This exercise uses calculated data for 8 fluorine-doped crystals that contain oxygen. The table gives change in volume per atom and distance to the site's neighbours, obtained with MACE-MPA-0 in MACE 0.3.16.

```
crystal     crystal structure                     defect  change in volume (%)  mean distance to neighbours (Å)
SnO2                 I4_1/amd  F-doped, cell of 30 atoms                  3.11                             2.36
Ba2TiPbO6               Fm-3m  F-doped, cell of 30 atoms                  2.05                             2.30
BaZrO3                 I4/mcm  F-doped, cell of 30 atoms                  0.38                             2.28
LiNbO3                    R3c  F-doped, cell of 40 atoms                 -0.14                             2.24
SrLi2Nb2O7               Cmcm  F-doped, cell of 24 atoms                  1.19                             2.16
LiCoO2                   R-3m  F-doped, cell of 28 atoms                  3.37                             2.16
Mn3BiO8                  R-3m  F-doped, cell of 24 atoms                  2.25                             2.12
SiO2                    I-42d  F-doped, cell of 24 atoms                  1.80                             1.77
```

Look at the column for the distance to the site's neighbours. Its largest entry, 2.36 Å, is that of F-doped SnO2. Its smallest entry, 1.77 Å, is that of F-doped SiO2. Plotting the distance to the site's neighbours against the change in volume per atom would give a scattered picture. In this table the two show no clear connection.